## Table of band gap, density and refractive index for crystals of three elements

Calculated values of band gap, density and refractive index are given below for 9 crystals of three elements. All were obtained with r2SCAN in the unnamed plane-wave code.

| crystal | band gap (eV) | density (g/cm³) | long-wavelength refractive index |
|---|---|---|---|
| Si3Ge3N8 (Cc) | 3.9 | 4.31 | 2.1 |
| Ti3SnO8 (Immm) | 2.2 | 4.98 | 2.5 |
| Zn6SeS5 (P31m) | 2.6 | 4.35 | 2.4 |
| SiPbO3 (cubic perovskite) | 2.2 | 9.21 | 2.3 |
| TiSnO4 (I4_1md) | 2.2 | 5.66 | 2.3 |
| ZrSn3O8 (I-42m) | 2.6 | 6.96 | 2.2 |
| TiSnO3 (P4mm) | 1.2 | 5.37 | 2.5 |
| Ga4AsP3 (R3m) | 1.7 | 4.45 | 3.1 |
| YNbO4 (I4_1/a) | 4.4 | 5.50 | 2.1 |

For YNbO4, a band gap of 4.4 eV is obtained, the largest in the table. The smallest, 1.2 eV, is obtained for TiSnO3. A higher refractive index mostly goes with a smaller band gap. One departure from this is found for Zn6SeS5 compared with SiPbO3. The refractive index is higher for Zn6SeS5 (2.4 against 2.3), but the band gap is larger (2.6 eV against 2.2 eV). If the table is divided, the 3 crystals that contain titanium give a mean band gap of 1.9 eV, and the others give 2.9 eV.